# Computed density of states near the Fermi level and mean nearest-neighbour distance of selected crystals of space group R-3m

The table lists the density of states near the Fermi level and mean nearest-neighbour distance of 11 crystals of space group R-3m. All values were calculated with LDA in CP2K.

```
crystal    DOS within 0.2 eV of the Fermi level (states/eV per atom)  mean nearest-neighbour distance (Å)
Mg5TeS4                                                        0.054                                2.641
Bi                                                             0.081                                3.039
Cd4SnS5                                                        0.113                                2.704
Mg4GaSb                                                        0.141                                2.723
Zn5TeS4                                                        0.158                                2.497
Tl4C3                                                          0.181                                2.296
In2Bi2Te3                                                      0.313                                2.962
Zr5C2O3                                                        0.391                                2.250
NiHgO2                                                         0.465                                2.115
Ni3Sn2S2                                                       0.505                                2.295
AlCo                                                           0.914                                2.435
```

The table shows a tendency. A higher density of states near the Fermi level usually comes with a smaller mean nearest-neighbour distance. Compare In2Bi2Te3 with Mg5TeS4. In2Bi2Te3 has the higher density of states near the Fermi level of the two, 0.313 states/eV per atom against 0.054 states/eV per atom. Its mean nearest-neighbour distance is still larger, 2.962 Å against 2.641 Å. This pair is an exception.

A further exception involves AlCo and Zr5C2O3. The density of states near the Fermi level is 0.914 states/eV per atom for AlCo and 0.391 states/eV per atom for Zr5C2O3. So AlCo has the higher density of states near the Fermi level. Its mean nearest-neighbour distance of 2.435 Å is nevertheless larger than the 2.250 Å of Zr5C2O3. The largest mean nearest-neighbour distance in the table belongs to Bi, with 3.039 Å. The smallest belongs to NiHgO2, with 2.115 Å.